Here we turn to 10 crystals of space group P-3m1. Their density of states near the Fermi level and maximum atomic spin moment, as listed in the table, come from calculations with LAK performed in VASP. Before these calculations, all structures were relaxed with PBEsol.

```
crystal    DOS within 0.2 eV of the Fermi level (states/eV per atom)  max. spin moment of an atom (μB)
MnPdTe2                                                          0.5                             3.930
CoCuPd                                                           0.7                             2.097
MnFeTe2                                                          0.3                             3.940
CrFeTe2                                                          1.2                             3.343
LuScMn2O6                                                        0.1                             3.741
VMnAs2                                                           0.6                             3.275
Fe2Pt                                                            0.8                             3.094
MnFe3Co2                                                         0.5                             2.997
Mn3Zn2Au                                                         0.4                             3.947
VMnSb2                                                           0.5                             3.525
```

Broadly speaking, maximum atomic spin moment and density of states near the Fermi level move in opposite directions: the crystals whose maximum atomic spin moment is larger mostly show a lower density of states near the Fermi level. A comparison of CrFeTe2 with MnFe3Co2 runs the other way. With 3.343 μB against 2.997 μB, the maximum atomic spin moment of CrFeTe2 is larger, while its density of states near the Fermi level, 1.2 states/eV per atom against 0.5 states/eV per atom, is higher.